## Densities of states near the Fermi level of crystals that contain silicon

This report covers 13 crystals that contain silicon. Their densities of states near the Fermi level were obtained from LDA calculations carried out with VASP. We did not relax the structures with the same method. They had been relaxed with r2SCAN before these calculations. The mean atomic mass is included for reference and is simply worked out from the formula of each crystal.

```
crystal      structure  mean atomic mass (u)  DOS within 0.2 eV of the Fermi level (states/eV per atom)
HfSi              Pnma                103.29                                                      0.235
CoNiPt2Si4          Pm                 77.52                                                      0.298
LaNiSi2           Cmcm                 63.44                                                      0.443
TaSi2C3           P3m1                 45.53                                                      0.477
Si4C               R3m                 24.87                                                      0.111
ZrHf3Si4            Pm                 92.38                                                      0.246
Si3GeC2           Imm2                 30.15                                                      0.131
Ta2Co4Si3Ge       Amm2                 75.45                                                      0.525
Pt4SiGe3            Pm                128.29                                                      0.255
CoPtSiGe        Pmc2_1                 88.68                                                      0.253
NiPdSiGe          P2_1                 66.46                                                      0.311
Si7C                Pm                 26.08                                                      0.078
WMoSi3Ge          Amm2                 72.78                                                      0.103
```

For this set of crystals there is no obvious connection between the density of states near the Fermi level and the mean atomic mass. In the density of states near the Fermi level column the two ends are Ta2Co4Si3Ge and Si7C: Ta2Co4Si3Ge has the highest density of states near the Fermi level with 0.525 states/eV per atom, and Si7C the lowest density of states near the Fermi level with 0.078 states/eV per atom.